### Table of density and mean nearest-neighbour distance for crystals that contain oxygen

The density and mean nearest-neighbour distance in this table belong to 10 crystals that contain oxygen and result from calculations with PET-OMat-S in UPET. You do not need a calculation for the mean atomic mass, since the formula already gives it.

| crystal | density (g/cm³) | mean atomic mass (u) | mean nearest-neighbour distance (Å) |
|---|---|---|---|
| BaZrHfPbO6 (Pmmm) | 7.990 | 71 | 2.2655 |
| Cd3SnO4 (P3m1) | 6.198 | 65 | 2.2152 |
| HfTiO4 (P4/mmm) | 7.889 | 48 | 2.1355 |
| MgCd2Co3O6 (Cm) | 5.259 | 43 | 2.0317 |
| TlW3O9 (P6mm) | 7.829 | 69 | 2.0248 |
| TiO (P-62m) | 5.051 | 32 | 2.0227 |
| Cr2O3 (R-3c) | 4.901 | 30 | 2.0087 |
| SiGe3O8 (P2/m) | 5.554 | 31 | 1.8533 |
| Al2SiO5 (C2/c) | 3.869 | 20 | 1.7966 |
| SmB3O6 (C2/c) | 4.544 | 28 | 1.4789 |

BaZrHfPbO6 has the largest mean nearest-neighbour distance in the table, 2.2655 Å, and SmB3O6 has the smallest, 1.4789 Å. You can see a tendency for the mean nearest-neighbour distance to be larger where the mean atomic mass is higher. TlW3O9 does not fit this tendency: its mean atomic mass is higher than that of HfTiO4 (69 u against 48 u), yet its mean nearest-neighbour distance is smaller, 2.0248 Å against 2.1355 Å.